# Crystals that contain lanthanum: computed band gaps

We calculated the band gaps of 8 crystals that contain lanthanum. The method was r2SCAN, and the program was GPAW. The results are in the table. The mean atomic mass came from the formula alone, not from the calculations.

| crystal | structure | mean atomic mass (u) | band gap (eV) |
|---|---|---|---|
| LaTe | CsCl type | 133.25 | 0.0 |
| Li2LaSn | Heusler | 67.88 | 0.0 |
| Ba2LaSbO6 | R-3 | 63.13 | 5.0 |
| La3Y3Ta2O14 | C2 | 57.70 | 4.1 |
| La3NbO7 | Cmcm | 56.51 | 3.3 |
| La2BC3 | Amm2 | 54.11 | 0.0 |
| LaScAl4 | F-43m | 48.63 | 0.0 |
| NaLaTi2O6 | Imm2 | 35.36 | 2.5 |

Band gap and mean atomic mass showed no clear relation in this table. Among the crystals that contain oxygen, 4 in all, the band gap averaged 3.7 eV. The remaining crystals averaged 0.0 eV.